We calculated the band gaps of 9 crystals of three elements. The method was PBEsol. The calculations ran in GPAW 26.7.0. The crystal structures were relaxed beforehand with PBE. The mean atomic mass comes from the formula alone. No calculation was needed for it.

```
crystal                    band gap (eV)  mean atomic mass (u)
AlInTe2 (R-3m)                       0.0                    99
Cr2GeC (P6_3/mmc)                    0.0                    47
Cu3SeC (Amm2)                        0.0                    56
YVO4 (I4_1/a)                        2.6                    34
SnSiO4 (P6_3)                        2.9                    35
Ga2Ni2Sn (P4/mbm)                    0.0                    75
Ga4InP5 (Imm2)                       1.2                    55
GaBAs2 (R3m)                         0.2                    58
CsNbO3 (cubic perovskite)            1.3                    55
```

Take the 3 crystals that contain oxygen. Their band gaps average 2.3 eV. The remaining crystals average 0.2 eV. As a rule, a larger band gap goes with a lower mean atomic mass in this table. The tendency does not hold for GaBAs2 and Cr2GeC. The band gap of GaBAs2 is 0.2 eV, that of Cr2GeC is 0.0 eV. The mean atomic mass of GaBAs2 is 58 u, that of Cr2GeC is 47 u, so it is higher for GaBAs2.